# Calculated ionisation energy, electron affinity and minimum direct gap: films that contain tellurium

Each row holds one of 8 films that contain tellurium. The columns give ionisation energy, electron affinity and minimum direct gap. The values come from calculations with PBEsol in VASP.

```
crystal          crystal structure                     film  ionisation energy (eV)  electron affinity (eV)  minimum direct gap (eV)
Cd4HgTe5(100)                  I-4                   15.4 Å                     5.1                    4.38                      0.8
ZnHg4Te5(11-20)                R3m                    6.8 Å                     5.0                    4.07                      0.9
RhAsTe(001)                  P2_13                    6.2 Å                     4.9                    4.55                      0.3
YbTe(001)                        –  12 Å, Yb at the surface                     4.8                    3.49                      1.3
ZnHg2Te2S(010)                Imm2                    4.4 Å                     4.8                    3.75                      1.0
Pb2TeSe(11-20)                R-3m                    4.4 Å                     4.8                    3.50                      1.3
GeSnTeSe(010)                  R3m                    8.4 Å                     4.7                    4.11                      0.7
Pb4TeSe2S(100)              I4/mmm                    9.2 Å                     4.2                    3.87                      0.3
```

In most pairs of crystals, the one with the larger electron affinity has the smaller minimum direct gap. The tendency fails for Cd4HgTe5(100) and Pb4TeSe2S(100). The electron affinity is 4.38 eV for Cd4HgTe5(100) and 3.87 eV for Pb4TeSe2S(100). The minimum direct gap is 0.8 eV for Cd4HgTe5(100) and 0.3 eV for Pb4TeSe2S(100), so that of Cd4HgTe5(100) is larger.